Below are formation energy, elastic constant C33 and maximum zone-centre phonon frequency without LO shift of 17 crystals of space group P4/mmm. They come from SevenNet-0 calculations run in SevenNet 0.13.0.

| crystal | formation energy (eV/atom) | C33 (GPa) | max. phonon at Γ, no LO shift (cm⁻¹) |
|---|---|---|---|
| Tl2BrF | -1.2175 | 44 | 89 |
| K2IBr | -1.6768 | 33 | 125 |
| GePb3Se4 | -0.4517 | 108 | 154 |
| MnFePt6 | -0.2159 | 273 | 174 |
| MnCo6Pt | -0.0024 | 202 | 209 |
| Ti2Ta2Co5Ni | -0.2642 | 214 | 218 |
| V4CoRu | 0.2099 | 186 | 228 |
| TaCu2Rh | -0.0832 | 203 | 240 |
| Fe2PtRu | -0.0105 | 311 | 271 |
| Fe2Co3Ni5 | 0.0741 | 207 | 281 |
| Zr2SeN | -0.9723 | 332 | 331 |
| Sr6SeCN2 | -0.3509 | 95 | 418 |
| ZrHfCN | -1.3928 | 506 | 507 |
| TaNbPb2O6 | -2.0183 | 295 | 530 |
| LaGa2BiO6 | -1.9915 | 276 | 630 |
| BaCaNb2O6 | -2.7392 | 314 | 658 |
| LaLuAl2O6 | -3.2522 | 348 | 853 |

The elastic constant C33 and the maximum zone-centre phonon frequency without LO shift tend to rise together. One exception involves MnFePt6 and Sr6SeCN2. Of the two, MnFePt6 has the higher elastic constant C33, 273 GPa to 95 GPa. Its maximum zone-centre phonon frequency without LO shift, at 174 cm⁻¹, is lower than the 418 cm⁻¹ of Sr6SeCN2. A further exception is Zr2SeN compared with LaGa2BiO6. The elastic constant C33 of Zr2SeN is higher: 332 GPa versus 276 GPa. Its maximum zone-centre phonon frequency without LO shift is still lower: 331 cm⁻¹ versus 630 cm⁻¹.